## Exercise: bulk modulus, formation energy and longitudinal speed of sound for a set of crystals that contain sulfur

The table below listed the bulk modulus, formation energy and longitudinal speed of sound of 8 crystals that contain sulfur, all calculated with PET-OMAD-S in UPET.

```
crystal     structure  bulk modulus (GPa)  formation energy (eV/atom)  longitudinal speed of sound (km/s)
CdPb5S6          C2/m                56.1                      −0.541                               3.416
GaAg2BSeS3         P1                69.8                      −0.367                               4.394
Li6InAuS4         R-3                28.3                      −0.863                               3.102
K3NaH4S4           P1                 8.6                      −0.733                               2.991
ZnCd4Se4S          Cm                54.5                      −0.592                               3.763
Mg3Zn3Se5S       P3m1                53.7                      −0.943                               4.360
K5PS4Cl2         Amm2                14.5                      −1.300                               3.599
BeAg2SiS4          C2                62.7                      −0.482                               4.446
```

The table showed a tendency for the formation energy to be higher in crystals whose bulk modulus was higher. This did not hold for Mg3Zn3Se5S and K3NaH4S4. Although the bulk modulus was higher for Mg3Zn3Se5S (53.7 GPa) than for K3NaH4S4 (8.6 GPa), the formation energy of Mg3Zn3Se5S (−0.943 eV/atom) was lower than that of K3NaH4S4 (−0.733 eV/atom).